This entry collects density of states near the Fermi level, mean nearest-neighbour distance and energy above the bulk of 6 sheets that contain tellurium. We calculated everything with vdW-DF-C09, using SIESTA 5.4.2.

```json
[
  {"crystal": "CoTe2", "form": "3 layers", "DOS within 0.2 eV of the Fermi level (states/eV per atom)": 0.6, "mean nearest-neighbour distance (Å)": 2.5485, "energy above the bulk (J/m²)": 0.93},
  {"crystal": "NbTeS", "form": "single layer", "DOS within 0.2 eV of the Fermi level (states/eV per atom)": 1.2, "mean nearest-neighbour distance (Å)": 2.5850, "energy above the bulk (J/m²)": 0.54},
  {"crystal": "HfTeS", "form": "single layer", "DOS within 0.2 eV of the Fermi level (states/eV per atom)": 0.2, "mean nearest-neighbour distance (Å)": 2.6500, "energy above the bulk (J/m²)": 0.41},
  {"crystal": "GaSbTeSe2", "form": "single layer", "DOS within 0.2 eV of the Fermi level (states/eV per atom)": 0.3, "mean nearest-neighbour distance (Å)": 2.7213, "energy above the bulk (J/m²)": 0.45},
  {"crystal": "ZrTeSe", "form": "3 layers", "DOS within 0.2 eV of the Fermi level (states/eV per atom)": 0.2, "mean nearest-neighbour distance (Å)": 2.7552, "energy above the bulk (J/m²)": 0.45},
  {"crystal": "NiSb2Te4", "form": "2 layers", "DOS within 0.2 eV of the Fermi level (states/eV per atom)": 0.7, "mean nearest-neighbour distance (Å)": 2.8629, "energy above the bulk (J/m²)": 0.56}
]
```

CoTe2 comes out with the highest energy above the bulk, 0.93 J/m². The lowest energy above the bulk belongs to HfTeS, at 0.41 J/m². There is a general tendency for a higher energy above the bulk to come with a higher density of states near the Fermi level. Not every pair follows it. For CoTe2 the energy above the bulk is 0.93 J/m² and for NbTeS it is 0.54 J/m², but the density of states near the Fermi level of CoTe2 (0.6 states/eV per atom) is lower than that of NbTeS (1.2 states/eV per atom).